**Crystals that contain tellurium and their computed density and formation energy**

The table below lists density and formation energy for 12 crystals that contain tellurium, all calculated with PBEsol in GPAW.

```json
[
  {"crystal": "Cu2Pt2Te3S (I4/mmm)", "density (g/cm³)": 10.173, "formation energy (eV/atom)": -0.04},
  {"crystal": "Hf4Si4Te3S (I4mm)", "density (g/cm³)": 8.607, "formation energy (eV/atom)": -0.86},
  {"crystal": "Ge2Bi2Te4Se (Cm)", "density (g/cm³)": 7.002, "formation energy (eV/atom)": -0.12},
  {"crystal": "GaInTe2 (I4/mcm)", "density (g/cm³)": 6.497, "formation energy (eV/atom)": -0.19},
  {"crystal": "GaInGeTe4 (I-4m2)", "density (g/cm³)": 6.468, "formation energy (eV/atom)": -0.08},
  {"crystal": "Ge7TeSe6 (C2/m)", "density (g/cm³)": 5.981, "formation energy (eV/atom)": -0.22},
  {"crystal": "Zn6Te5Se (P3m1)", "density (g/cm³)": 5.713, "formation energy (eV/atom)": -0.43},
  {"crystal": "CsInTe3 (P2_1/c)", "density (g/cm³)": 5.200, "formation energy (eV/atom)": -0.53},
  {"crystal": "Al3Te4 (Fd-3m)", "density (g/cm³)": 5.094, "formation energy (eV/atom)": -0.31},
  {"crystal": "RbMnTe2 (I-4m2)", "density (g/cm³)": 5.000, "formation energy (eV/atom)": -0.36},
  {"crystal": "KNaLi2Te2 (Pccm)", "density (g/cm³)": 3.414, "formation energy (eV/atom)": -1.02},
  {"crystal": "Mg3TeSeS (P3m1)", "density (g/cm³)": 3.184, "formation energy (eV/atom)": -1.11}
]
```

- At one end of the density range we find Cu2Pt2Te3S with 10.173 g/cm³, and at the other end Mg3TeSeS with 3.184 g/cm³.
- The density and the formation energy move in the same direction for most of these crystals, with a higher density generally meaning a higher formation energy.
- The tendency does not hold for Hf4Si4Te3S and Ge7TeSe6. The density is 8.607 g/cm³ for Hf4Si4Te3S and 5.981 g/cm³ for Ge7TeSe6, while the formation energy is -0.86 eV/atom and -0.22 eV/atom respectively, so the formation energy of Hf4Si4Te3S is lower.
- If we split the table, the 3 crystals that contain sulfur average 7.321 g/cm³ in density, the remaining ones 5.597 g/cm³.